We calculate the defect formation energy and gap between filled and empty levels of 14 point defects in crystals that contain zinc with PBEsol, using SIESTA, and collect the results in the table below.

| crystal | crystal structure | defect | defect formation energy (eV) | gap between filled and empty levels (eV) |
|---|---|---|---|---|
| MgZn4O5 | Cm | O vacancy (site 2 of 5), cell of 29 atoms | 4.5 | 2.1 |
| Mg2ZnO3 | Cc | O vacancy (site 3 of 3), cell of 35 atoms | 5.0 | 2.0 |
| MgZn2Cd2S5 | R3m | Zn-on-Cd antisite (site 2 of 2), cell of 30 atoms | -0.4 | 1.7 |
| ScZnAlO4 | R3m | Zn interstitial, cell of 29 atoms | 4.9 | 1.2 |
| MgZnHgTe3 | P3m1 | Hg-on-Zn antisite, cell of 24 atoms | 0.2 | 0.4 |
| Zn3Hg2S5 | R3m | Hg-on-Zn antisite (site 2 of 3), cell of 30 atoms | 0.9 | 0.4 |
| MgZn2CdO4 | P3m1 | Mg interstitial, cell of 33 atoms | -0.7 | 0.4 |
| ZnCu2GeTe4 | I-42m | Cu-on-Ge antisite, −0.5% biaxial strain in the (001) plane, cell of 32 atoms | 0.8 | 0.0 |
| ZnCdO2 | R3m | Zn interstitial, cell of 29 atoms | 1.0 | 0.0 |
| Zn2GeSnO6 | R3 | Ge vacancy, cell of 39 atoms | 10.6 | 0.0 |
| ZnCdSn2O6 | R3 | Cd vacancy, cell of 39 atoms | 6.0 | 0.0 |
| Na2MgZnAs2 | P-4m2 | H interstitial, −2% biaxial strain in the (001) plane, cell of 25 atoms | 1.2 | 0.0 |
| Mg4ZnCdAs4 | P1 | Zn-on-As antisite (next to 1 Cd and 6 Mg), cell of 30 atoms | 2.8 | 0.0 |
| MgZnTe2 | P3m1 | Zn vacancy, cell of 35 atoms | 2.3 | 0.0 |

The defect formation energy ranges from -0.7 eV for the Mg interstitial in MgZn2CdO4 up to 10.6 eV for the Ge vacancy in Zn2GeSnO6. The defect formation energy and the gap between filled and empty levels show no clear relation in this table. The mean defect formation energy is 4.5 eV for the 7 crystals that contain oxygen and 1.1 eV for the rest.

For the defect energies, we use neutral defects and exchange atoms with the pure elements.